## Bulk modulus and elastic constant C33 computed for a set of crystals of space group P-3m1

For this entry we calculated the bulk modulus and elastic constant C33 of 13 crystals of space group P-3m1, using SevenNet-l3i5 as implemented in SevenNet.

```
crystal	bulk modulus (GPa)	C33 (GPa)
BaSr2O3	78.03	143.5
CrCoTe2	83.13	137.0
ScGa2InO6	171.42	255.1
Cu2HgSiO4	146.37	311.7
Zr2MoN3	278.85	315.6
TaNbC2	268.58	588.4
CoCu	200.51	334.2
HfV2C3	288.74	436.3
ScTaS2	127.05	277.8
WMoN2	320.90	617.8
CoCu3Sn4	91.04	134.1
Mg6SeSO4	117.58	195.3
K3Ta2NbO9	181.25	293.4
```

There is a rough trend in the table: a higher bulk modulus mostly comes with a higher elastic constant C33. An exception to watch for is CoCu3Sn4. Its bulk modulus of 91.04 GPa is above the 78.03 GPa of BaSr2O3, and still its elastic constant C33 (134.1 GPa) is lower than that of BaSr2O3 (143.5 GPa).